# Exercise: density of states near the Fermi level, maximum atomic spin moment and volume per atom across crystals of three elements

Here 12 crystals of three elements are compared by their density of states near the Fermi level, maximum atomic spin moment and volume per atom, each value calculated with PBEsol as implemented in the unnamed plane-wave code.

| crystal | DOS within 0.2 eV of the Fermi level (states/eV per atom) | max. spin moment of an atom (μB) | volume per atom (Å³) |
|---|---|---|---|
| TaFeGe (P-62m) | 0.78 | 0.06 | 13.71 |
| YCo2Pb2 (I4/mmm) | 0.84 | 0.67 | 20.34 |
| Tl2OsBr6 (Fm-3m) | 0.50 | 1.11 | 28.57 |
| Co2NiCu (Cm) | 1.07 | 1.66 | 10.61 |
| FeNiB (Ima2) | 0.78 | 1.76 | 8.62 |
| Nb3CrN4 (C2/m) | 0.53 | 1.93 | 10.03 |
| PrGa3Pt (I-4m2) | 1.86 | 2.06 | 18.45 |
| FeCo3Ni3 (R3m) | 1.22 | 2.24 | 10.50 |
| Fe2CoSn (F-43m) | 0.65 | 2.73 | 12.77 |
| Mn2Ni3Pd3 (P4mm) | 0.99 | 3.53 | 12.59 |
| MnCuSb (half-Heusler) | 0.49 | 3.80 | 17.77 |
| DyRh3C (Pm-3m) | 1.92 | 4.83 | 13.98 |

For this set, knowing density of states near the Fermi level tells us little about maximum atomic spin moment. Of all entries, DyRh3C shows the highest density of states near the Fermi level (1.92 states/eV per atom), while MnCuSb shows the lowest (0.49 states/eV per atom).